# Crystals that contain magnesium: elastic constant C44, static permittivity and minimum optical phonon frequency

For 9 crystals that contain magnesium, elastic constant C44, static permittivity and minimum optical phonon frequency were calculated with PBEsol using the unnamed plane-wave code. The results are given below.

```
crystal                    C44 (GPa)  static relative permittivity  min. optical phonon at Γ (cm⁻¹)
Mg3ZnGe2O8 (R-3m)              84.73                          9.75                            138.9
MgSnO3 (R-3)                   70.84                         10.66                            152.8
RbMgF3 (cubic perovskite)      49.18                          6.38                            143.1
Mg4BeSe5 (I-4)                 26.63                          7.66                             83.5
MgSiN2 (I-42d)                168.09                          9.09                            289.9
MgZn4S5 (I-4m2)                39.39                          8.54                             60.7
La2MgSiO6 (R-3)                88.26                         25.09                             39.7
MgSiO3 (R3c)                  139.64                         13.43                            268.4
Mg3Te2Se (I-4m2)               17.45                          7.86                             45.7
```

Of all entries, La2MgSiO6 shows the highest static permittivity (25.09) and RbMgF3 the lowest (6.38). A higher static permittivity mostly goes with a higher elastic constant C44 in this table. MgSnO3 and MgSiN2 do not follow this tendency. MgSnO3 has the higher static permittivity (10.66 against 9.09), but its elastic constant C44 is lower (70.84 GPa against 168.09 GPa). Separating the 3 crystals that contain silicon from the others gives mean static permittivities of 15.87 and 8.47, respectively.